# Young's modulus, density and Debye temperature of crystals that contain silicon

Here we look at 7 crystals that contain silicon. For each one, the Young's modulus, density and Debye temperature were computed with LDA, using CP2K 2026.2, and the results are collected in the table.

```
crystal,structure,Young's modulus (GPa),density (g/cm³),elastic Debye temperature (K)
Cu2HgSiTe4,Ama2,62,6.6,208.26
Cd2SiGeAs4,I-4,86,5.5,285.22
Si2Ge2PbC,Imm2,157,6.2,400.55
Si4Ge5Sn,I-4,137,4.5,416.88
ZrSi,Pnma,255,5.9,539.79
Mg2Si,antifluorite,115,2.0,585.03
SiC,zinc blende,466,3.3,1181.12
```

As a rough rule, crystals with a higher Debye temperature tend to have a lower density. Not every pair follows this rule. Si2Ge2PbC has a higher Debye temperature than Cd2SiGeAs4 (400.55 K against 285.22 K), yet its density is higher: 6.2 g/cm³ against 5.5 g/cm³.

It is worth remembering that not all of these crystals may be possible to make. Calculations like these cannot tell us that, and some exist only on paper.